# Computed volume per atom, band gap and minimum optical phonon frequency for crystals of space group Pmmm that contain oxygen

Listed here are volume per atom, band gap and minimum optical phonon frequency for 11 crystals of space group Pmmm that contain oxygen. The values were obtained from calculations with r2SCAN in the unnamed code.

\begin{tabular}{lrrr}
\hline
crystal & volume per atom (Å³) & band gap (eV) & min. optical phonon at Γ (cm⁻¹) \\
\hline
Si3GeO8 & 8.17 & 4.95 & 203 \\
SiGeO4 & 8.55 & 3.95 & 169 \\
SiGe3O8 & 8.92 & 3.19 & 149 \\
TiGe3O8 & 9.61 & 1.83 & 123 \\
Ge3SnO8 & 10.03 & 1.95 & 112 \\
SiGe2SnO8 & 9.67 & 2.47 & 112 \\
GeSnO4 & 10.76 & 1.58 & 92 \\
GeSn3O8 & 11.42 & 1.59 & 90 \\
ZrHfSn2O8 & 12.43 & 2.73 & 68 \\
ZrHfGe2O8 & 11.17 & 1.83 & 51 \\
SiGe2PbO8 & 10.16 & 1.12 & 34 \\
\hline
\end{tabular}

The largest volume per atom in the table is found for ZrHfSn2O8 (12.43 Å³), the smallest for Si3GeO8 (8.17 Å³). Crystals with a larger volume per atom mostly have a lower minimum optical phonon frequency. Not all crystals follow this pattern. For GeSn3O8, the volume per atom is 11.42 Å³ and thus larger than the 10.16 Å³ of SiGe2PbO8, while the minimum optical phonon frequency of GeSn3O8 (90 cm⁻¹) is higher than that of SiGe2PbO8 (34 cm⁻¹). Averaged over the 5 crystals that contain silicon, the volume per atom is 9.09 Å³. The remaining crystals average 10.90 Å³.